### Calculated mean nearest-neighbour distance and density of states near the Fermi level for films that contain arsenic

This table contains 15 films that contain arsenic with their mean nearest-neighbour distance and density of states near the Fermi level, calculated with r2SCAN in the unnamed code.

```
crystal,crystal structure,film,mean nearest-neighbour distance (Å),DOS within 0.2 eV of the Fermi level (states/eV per atom)
Nb4As3P(010),Cm,8.5 Å,2.521,0.602
La5As4P(100),Immm,6.5 Å,3.011,0.480
BaHfAs2(11-20),R-3m,10.0 Å,2.803,0.151
Hf4BiAsP2(11-20),P-6m2,9.3 Å,2.561,0.360
GaCoCuAs(010),Pmn2_1,17.3 Å,2.347,0.468
Al3GaIn2As6(100),C2/m,20.4 Å,2.616,0.298
Nb2AsP(010),Imm2,6.9 Å,2.505,0.518
Ta5Nb10As6N9(10-10),–,"7 Å, As at the surface",2.299,0.469
ScPd7As2(100),I4/mmm,4.0 Å,2.500,0.510
SrRu2As2(100),I4/mmm,6.2 Å,2.570,0.576
Nb3Si3As2N(100),–,"10 Å, N at the surface",2.402,0.337
BaCu4As2(10-10),R-3m,3.6 Å,2.460,0.336
TaGeAs(0001),–,"9 Å, As at the surface",2.639,0.382
PtAs2(10-11),P-3m1,15.7 Å,2.478,0.433
Sc5As4Se(110),I4/m,12.1 Å,2.619,0.221
```

Density of states near the Fermi level ranges from 0.151 states/eV per atom for BaHfAs2(11-20) to 0.602 states/eV per atom for Nb4As3P(010). In this table, mean nearest-neighbour distance does not follow density of states near the Fermi level in any clear way.